For 6 crystals of space group P-31m, the following table gives the lattice parameter c, minimum direct gap, Young's modulus and mean nearest-neighbour distance as calculated with PBE+D3(BJ) in VASP 6.6.1.

```
crystal,c (Å),minimum direct gap (eV),Young's modulus (GPa),mean nearest-neighbour distance (Å)
Pt2SnS6,5.45,0.996,59.0,2.41
MgCd2Cl6,5.84,3.844,27.6,2.55
ScI3,6.77,2.058,22.1,2.88
AsI3,6.79,1.976,18.0,2.87
SbI3,6.89,1.737,16.2,3.03
BiI3,6.93,2.201,15.4,3.09
```

- The Young's modulus ranges from 15.4 GPa for BiI3 up to 59.0 GPa for Pt2SnS6.
- Sorted by Young's modulus, the crystals fall in exactly the reverse order of a sort by lattice parameter c, without a single exception.
- The series AsI3 18.0 GPa, SbI3 16.2 GPa, BiI3 15.4 GPa changes only one element, each time to the next one down the group, and the Young's modulus goes down every time.